**Volume per atom, elastic constant C13, minimum optical phonon frequency and formation energy of selected crystals that contain gallium**

The table lists the volume per atom, elastic constant C13, minimum optical phonon frequency and formation energy of 12 crystals that contain gallium, calculated with MACE-MPA-0 in MACE.

```
crystal       structure  volume per atom (Å³)  C13 (GPa)  min. optical phonon at Γ (cm⁻¹)  formation energy (eV/atom)
ScGa3B4O12          R32                   9.6         83                            53.99                      -2.473
GaIn4N5            R-3m                  12.3        100                            45.01                       0.222
YGa4InN6           P3m1                  13.5         70                            18.28                      -0.476
Ti6AlGaC2        P4/mmm                  14.2         96                           125.74                      -0.636
Al7GaAu4            R3m                  18.7         68                            39.94                      -0.405
YSc3Ga3In2P9       P31m                  19.1         65                            61.44                      -0.585
LaGaGe            P-6m2                  23.5         42                           -76.91                      -0.744
Ga3CuP2Te2        P-4m2                  24.3         49                            49.24                      -0.347
Ga3SbAs4           P3m1                  26.1         33                            12.78                      -0.173
GaIn4As2P3          R3m                  26.8         36                            34.28                      -0.237
Ga5Sb4As            I-4                  28.5         38                            68.29                      -0.186
AlGaIn2Sb4          R3m                  32.9         25                            30.79                      -0.124
```

The elastic constant C13 tends to fall as the volume per atom rises. Ga5Sb4As and Ga3SbAs4 go against this: Ga5Sb4As has the larger volume per atom (28.5 Å³ against 26.1 Å³), yet its elastic constant C13 is higher (38 GPa against 33 GPa).

Averaged over the 3 crystals that contain antimony, the elastic constant C13 is 32 GPa, against 68 GPa for the rest. The elastic constant C13 ranges from 25 GPa for AlGaIn2Sb4 to 100 GPa for GaIn4N5. A negative frequency in the table stands for an imaginary phonon mode, so the structure is not stable in the form considered.